Calculated substitution energy, change in volume per atom and distance to the site's neighbours of point defects in crystals that contain arsenic

For 17 point defects in crystals that contain arsenic, substitution energy, change in volume per atom and distance to the site's neighbours were calculated with r2SCAN in the unnamed code and are tabulated below.

\begin{tabular}{lrrrrr}
\hline
crystal & crystal structure & defect & substitution energy (eV) & change in volume (\%) & mean distance to neighbours (Å) \\
\hline
TaAs & I4\_1md & Pb-doped, cell of 36 atoms & 3.51 & 1.5 & 2.7502 \\
InAs & zinc blende & Ru-doped, cell of 32 atoms & 2.23 & -1.4 & 2.3800 \\
ZnGa2SiAs4 & I-42m & Ge-doped, cell of 40 atoms & 1.77 & 0.9 & 2.5061 \\
AlGa2SbAs2 & P3m1 & Sn-doped, cell of 24 atoms & 1.55 & 3.1 & 2.7299 \\
ZnSnAs2 & I-42d & Au-doped, cell of 32 atoms & 1.26 & 0.5 & 2.5167 \\
ZnInAsSe & R3m & Ga-doped, cell of 28 atoms & 1.23 & 1.3 & 2.6187 \\
AlAs & NiAs type & Si-doped, cell of 36 atoms & 1.22 & -0.2 & 2.6021 \\
GaIn3BiAs3 & Amm2 & Si-doped, cell of 32 atoms & 1.02 & -0.7 & 2.5488 \\
GaAlAs2 & Cm & Zn-doped, cell of 36 atoms & 0.99 & -0.1 & 2.4443 \\
Cu3AsS4 & Pmn2\_1 & Pb-doped, cell of 32 atoms & 0.92 & 5.1 & 2.8079 \\
AlGaBAs3 & P3m1 & In-doped, cell of 54 atoms & 0.71 & 1.0 & 2.5403 \\
HfMoAs4 & Cm & Sb-doped, cell of 36 atoms & 0.54 & 0.9 & 2.9080 \\
GaAs & Pa-3 & Be-doped, cell of 64 atoms & 0.53 & -1.1 & 2.3246 \\
Al8SbAs7 & C2 & Ga-doped, cell of 32 atoms & 0.30 & -0.1 & 2.5009 \\
In2SbAs & P-4m2 & Te-doped, cell of 32 atoms & 0.29 & 2.3 & 2.9557 \\
CuGe2As3 & Cc & Si-doped, cell of 36 atoms & -0.09 & -0.5 & 2.3965 \\
CdGeAs2 & I-42d & Ga-doped, cell of 32 atoms & -0.11 & -0.1 & 2.4492 \\
\hline
\end{tabular}

Of all entries, Pb-doped Cu3AsS4 has the largest change in volume per atom, at 5.1 %, and Ru-doped InAs the smallest, at -1.4 %. Crystals whose distance to the site's neighbours is larger tend to have a larger change in volume per atom as well.

One case against the tendency is Si-doped AlAs versus Ge-doped ZnGa2SiAs4: distance to the site's neighbours 2.6021 Å against 2.5061 Å, but change in volume per atom -0.2 % against 0.9 %, so the change in volume per atom of Si-doped AlAs is smaller. Si-doped GaIn3BiAs3 is another exception: its distance to the site's neighbours is larger than that of Zn-doped GaAlAs2 (2.5488 Å against 2.4443 Å), yet its change in volume per atom is smaller (-0.7 % against -0.1 %). Neutral defects only. Atoms are exchanged with the pure elements.